We calculated formation energy and density of states near the Fermi level for 12 crystals that contain ruthenium. The runs used PBE+D3(BJ) in GPAW. Results are in the table.

\begin{tabular}{lrrr}
\hline
crystal & structure & formation energy (eV/atom) & DOS within 0.2 eV of the Fermi level (states/eV per atom) \\
\hline
FeRuTeC & Pmn2\_1 & 0.26 & 0.85 \\
Ru2TeSe3 & P3m1 & -0.10 & 0.80 \\
RuS2 & P6\_3/mmc & -0.25 & 0.92 \\
RuS2 & CdI2 type & -0.33 & 1.19 \\
Ru2I3Br3 & Amm2 & -0.45 & 0.78 \\
Ni2Ru3Si3Ge2 & Cmmm & -0.46 & 0.32 \\
LiRu3S6 & P-3m1 & -0.51 & 1.11 \\
Ru2Br5Cl & Amm2 & -0.54 & 0.73 \\
RuSbBr6 & P-31m & -0.62 & 0.76 \\
Ru2BrCl5 & Amm2 & -0.63 & 0.73 \\
NiRuCl6 & C2 & -0.68 & 0.54 \\
RuWO4 & P-6m2 & -1.11 & 0.62 \\
\hline
\end{tabular}

Crystals with a higher formation energy mostly have a higher density of states near the Fermi level as well. Ni2Ru3Si3Ge2 and Ru2BrCl5 go against this. Ni2Ru3Si3Ge2 has the higher formation energy (-0.46 eV/atom against -0.63 eV/atom), yet its density of states near the Fermi level is lower: 0.32 states/eV per atom against 0.73 states/eV per atom. The density of states near the Fermi level of RuS2 (CdI2 type) is the highest in the set (1.19 states/eV per atom). The density of states near the Fermi level of Ni2Ru3Si3Ge2 is the lowest (0.32 states/eV per atom). The 3 crystals that contain sulfur have a mean density of states near the Fermi level of 1.07 states/eV per atom. The others average 0.68 states/eV per atom.